# Work function and density of states near the Fermi level of films that contain niobium

For 9 films that contain niobium, the work function and density of states near the Fermi level were calculated with PBEsol in VASP and collected in the table below.

```
crystal	crystal structure	film	work function (eV)	DOS within 0.2 eV of the Fermi level (states/eV per atom)
NbW(010)	Cmme	9.1 Å	4.73	0.852
NbH(001)	I4/mmm	7.9 Å	3.79	0.804
Nb4CN2(100)	I-4m2	6.6 Å	3.43	0.530
TiNbO4(010)	Cmmm	13.5 Å	4.43	0.558
TaNbC2(10-10)	–	8 Å, C at the surface	4.67	0.391
Nb3V(100)	Pmma	4.8 Å	3.75	0.931
Ta2Nb3N5(11-20)	–	7 Å, Ta at the surface	4.53	0.551
NbIrSi(100)	Pnma	12.8 Å	4.86	0.438
Nb2CN(10-10)	R-3m	3.6 Å	3.53	0.483
```

NbIrSi(100) came out with the largest work function (4.86 eV), while Nb4CN2(100) had the smallest (3.43 eV). In this set, the density of states near the Fermi level did not follow the work function in any clear way.